The table below lists the band gap, mean nearest-neighbour distance and net spin moment per atom of 6 single layers that contain oxygen, calculated with PBE in CP2K.

```json
[
  {"crystal": "VO2", "band gap (eV)": 0.00, "mean nearest-neighbour distance (Å)": 1.952, "net moment per atom (μB)": 0.23},
  {"crystal": "TiMnBr2O2", "band gap (eV)": 0.00, "mean nearest-neighbour distance (Å)": 2.189, "net moment per atom (μB)": 0.83},
  {"crystal": "InFeCl2O2", "band gap (eV)": 0.24, "mean nearest-neighbour distance (Å)": 2.223, "net moment per atom (μB)": 0.83},
  {"crystal": "TiNiBr2O2", "band gap (eV)": 0.24, "mean nearest-neighbour distance (Å)": 2.159, "net moment per atom (μB)": 0.34},
  {"crystal": "ScFeCl2O2", "band gap (eV)": 0.20, "mean nearest-neighbour distance (Å)": 2.189, "net moment per atom (μB)": 0.83},
  {"crystal": "AlFeCl2O2", "band gap (eV)": 0.00, "mean nearest-neighbour distance (Å)": 2.079, "net moment per atom (μB)": 0.82}
]
```

- Averaged over the 3 crystals that contain chlorine, the net spin moment per atom is 0.83 μB, compared with 0.47 μB for the remaining crystals.
- In general, the larger the net spin moment per atom, the larger the mean nearest-neighbour distance, although the trend is not strict.
- An exception: AlFeCl2O2 has a larger net spin moment per atom than TiNiBr2O2 (0.82 μB and 0.34 μB), but the mean nearest-neighbour distance of AlFeCl2O2, 2.079 Å, is smaller than that of TiNiBr2O2, 2.159 Å.